I used the unnamed code with PBEsol to calculate the surface energy and net spin moment per atom of 14 films that contain cobalt. The table collects the results.

```
crystal,crystal structure,film,surface energy (J/m²),net moment per atom (μB)
Co3B(001),Pnma,8.7 Å,3.1,0.881
Fe2Co3Ni(110),Pmm2,8.1 Å,2.5,1.805
MnGaCo2(110),Heusler,4.0 Å,2.4,1.275
Co2Ni2Pt(11-20),R3m,7.7 Å,2.4,1.060
CoPt3(111),Cu3Au type,6.6 Å,2.0,0.771
Al2Co3Cu3(10-10),R-3m,4.7 Å,1.9,0.448
CoPd(110),Pmmm,6.4 Å,1.9,1.102
Al2CoCu(110),P4/mmm,6.1 Å,1.8,0.056
Al2CoAg(110),P4/mmm,6.0 Å,1.7,0.093
ThCo2As2(100),P4/nmm,4.1 Å,1.3,0.000
La2Co2Se2O3(100),I4/mmm,6.0 Å,0.9,0.443
FeCoTe2(100),Imm2,7.9 Å,0.8,0.415
MnCoSb4(110),P2/m,5.7 Å,0.7,0.117
CoS2(001),Pa-3,8.1 Å,0.5,0.000
```

Separating out the 3 crystals that contain aluminium gives a mean net spin moment per atom of 0.199 μB for them and 0.715 μB for the rest. The net spin moment per atom tends to grow with the surface energy, with some exceptions. I note Al2CoCu(110) and La2Co2Se2O3(100) as one departure from the rule. The surface energy of Al2CoCu(110) (1.8 J/m²) is higher than that of La2Co2Se2O3(100) (0.9 J/m²), and still its net spin moment per atom, 0.056 μB, is smaller than 0.443 μB.